### Calculated refractive index, birefringence and band gap of crystals of space group I-4

The table lists the refractive index, birefringence and band gap of 6 crystals of space group I-4, calculated with LDA in the unnamed code.

| crystal | long-wavelength refractive index | birefringence, extraordinary less ordinary index | band gap (eV) |
|---|---|---|---|
| TiSi5N8 | 2.3 | 0.051 | 2.73 |
| Si5GeN8 | 2.2 | 0.000 | 3.66 |
| ZrSi5N8 | 2.3 | 0.024 | 3.31 |
| Al2GaInN4 | 2.3 | −0.018 | 2.26 |
| HfSi5N8 | 2.3 | 0.026 | 3.39 |
| YScV2O8 | 2.4 | −0.131 | 2.47 |

The refractive index broadly decreases as the band gap increases across the table. One departure from this trend concerns YScV2O8 and Al2GaInN4. Although the band gap of YScV2O8 is larger (2.47 eV versus 2.26 eV), its refractive index is higher (2.4 versus 2.3). In the series TiSi5N8 2.73 eV, ZrSi5N8 3.31 eV, HfSi5N8 3.39 eV, where a single element descends one group of the periodic table, the band gap grows at each step. Among these crystals, the band gap is largest for Si5GeN8 (3.66 eV) and smallest for Al2GaInN4 (2.26 eV).